For 17 crystals of space group I-42m I calculated the volume per atom and band gap with r2SCAN, using VASP, and the following table sets out the results.

<table>
<tr><th>crystal</th><th>volume per atom (Å³)</th><th>band gap (eV)</th></tr>
<tr><td>CdCu2PbTe4</td><td>31.141</td><td>0.0</td></tr>
<tr><td>GaCd2AgSe4</td><td>26.864</td><td>0.9</td></tr>
<tr><td>GaInAg2S4</td><td>22.932</td><td>0.9</td></tr>
<tr><td>Au3AsSe4</td><td>25.564</td><td>0.0</td></tr>
<tr><td>NbCu3S4</td><td>18.668</td><td>0.5</td></tr>
<tr><td>Li2HgSiSe4</td><td>23.984</td><td>1.6</td></tr>
<tr><td>BaHfAl2O6</td><td>10.674</td><td>3.9</td></tr>
<tr><td>KLaTi2O6</td><td>11.904</td><td>2.4</td></tr>
<tr><td>Hg4TeS3</td><td>28.298</td><td>0.0</td></tr>
<tr><td>Ga4SbAs2P</td><td>23.484</td><td>0.9</td></tr>
<tr><td>TiCdCu2Se4</td><td>23.328</td><td>0.7</td></tr>
<tr><td>K6ZnCdH10</td><td>17.963</td><td>4.1</td></tr>
<tr><td>YAlIn2N4</td><td>14.647</td><td>1.5</td></tr>
<tr><td>K3NbO8</td><td>14.991</td><td>3.3</td></tr>
<tr><td>LaLuY2O6</td><td>14.721</td><td>3.3</td></tr>
<tr><td>Mg2AlCuTe4</td><td>30.476</td><td>1.9</td></tr>
<tr><td>ZnAg2PbS4</td><td>23.632</td><td>0.0</td></tr>
</table>

- If we sort the table by volume per atom, BaHfAl2O6 comes at one end with 10.674 Å³ and CdCu2PbTe4 at the other with 31.141 Å³.
- If I compare two crystals from the table, the one with the larger volume per atom more often than not has the smaller band gap.
- Compare Mg2AlCuTe4 and NbCu3S4. The volume per atom is 30.476 Å³ for Mg2AlCuTe4 and 18.668 Å³ for NbCu3S4, the band gap 1.9 eV and 0.5 eV. Here the crystal with the larger volume per atom has the larger band gap, contrary to the trend.
- For YAlIn2N4 and LaLuY2O6 the volume per atom is nearly the same, 14.647 Å³ and 14.721 Å³, whereas the band gap is clearly different, 1.5 eV and 3.3 eV.
- The 4 crystals that contain oxygen have a mean volume per atom of 13.072 Å³, the others one of 23.922 Å³.

Keep in mind that some of these crystals exist only on paper, and calculations like these do not show which of them can be made.